Below are the lattice parameter a, density of states near the Fermi level and density of 6 crystals of space group I4/mmm that contain arsenic. All values were calculated with PBEsol in Quantum ESPRESSO.

| crystal | a (Å) | DOS within 0.2 eV of the Fermi level (states/eV per atom) | density (g/cm³) |
|---|---|---|---|
| BaHg2As2 | 4.54 | 0.379 | 9.0 |
| SrHg2As2 | 4.31 | 0.396 | 8.7 |
| SrRu2As2 | 4.17 | 0.345 | 7.7 |
| CaHg2As2 | 4.02 | 0.396 | 7.9 |
| CaCo2As2 | 3.95 | 0.579 | 6.5 |
| CaMo2As2 | 3.79 | 0.696 | 6.5 |

On the whole, the lattice parameter a fell as the density of states near the Fermi level rose, though not in every case. This did not hold for BaHg2As2 and SrRu2As2. BaHg2As2 had a higher density of states near the Fermi level (0.379 states/eV per atom, against 0.345 states/eV per atom for SrRu2As2), and yet its lattice parameter a was larger: 4.54 Å against 4.17 Å. The density of states near the Fermi level ranged from 0.345 states/eV per atom for SrRu2As2 to 0.696 states/eV per atom for CaMo2As2.